**Calculated formation energy and density of crystals that contain selenium**

This table summarises the formation energy and density of 9 crystals that contain selenium. The values are not measured but were calculated with PET-OMat-S in UPET.

| crystal | structure | formation energy (eV/atom) | density (g/cm³) |
|---|---|---|---|
| Mg4Cd4Se3S5 | R3m | -0.98 | 3.8 |
| MgTiSe3 | R-3 | -1.07 | 4.5 |
| Y2ZnSe4 | spinel | -1.52 | 4.8 |
| MgPb5Te3Se3 | P3m1 | -0.44 | 5.8 |
| Cd4TeSe3 | Pm-3m | -0.41 | 6.7 |
| GePbSe2 | P4/mmm | -0.32 | 6.8 |
| FeCo2Se4 | C2/m | -0.26 | 6.9 |
| TlBiSe2 | R-3m | -0.45 | 7.7 |
| Pt8SeS7 | P1 | -0.38 | 10.8 |

The density is highest for Pt8SeS7, at 10.8 g/cm³, and lowest for Mg4Cd4Se3S5, at 3.8 g/cm³. In general, the density increases with the formation energy, although the correspondence is not strict.

Mg4Cd4Se3S5 departs from this trend. Its formation energy is higher than that of Y2ZnSe4 (-0.98 eV/atom against -1.52 eV/atom), yet its density is lower (3.8 g/cm³ against 4.8 g/cm³). The 3 crystals that contain magnesium have a mean density of 4.7 g/cm³, compared with 7.3 g/cm³ for the remainder.